### Calculated minimum direct gaps for crystals that contain yttrium

This page collects 9 crystals that contain yttrium together with their minimum direct gaps, which we calculated with HSE06 using the unnamed plane-wave code. The crystal structures used here had been relaxed beforehand with PBEsol. The mean atomic mass is not a result of the calculations but follows directly from the chemical formula.

| crystal | structure | mean atomic mass (u) | minimum direct gap (eV) |
|---|---|---|---|
| LaYSiGeO7 | P1 | 40.0 | 6.1 |
| YAlO3 | R32 | 32.8 | 6.0 |
| Lu4Y2O9 | R3 | 68.1 | 5.8 |
| Y2TaNbO8 | C2 | 48.3 | 5.5 |
| YScTa2O8 | Cm | 52.0 | 5.5 |
| YNbO4 | P-4m2 | 41.0 | 3.5 |
| YAl2InN4 | P-42m | 39.2 | 3.1 |
| Y2AlGa2N5 | I-4m2 | 41.4 | 2.4 |
| YScAlN3 | P3m1 | 33.8 | 2.2 |

The minimum direct gap ranges from 2.2 eV for YScAlN3 up to 6.1 eV for LaYSiGeO7. Knowing the mean atomic mass of a crystal here does not tell you much about its minimum direct gap, since the two are not related in any obvious way. If we separate out the 6 crystals that contain oxygen, their mean minimum direct gap is 5.4 eV, against 2.6 eV for the remainder of the table.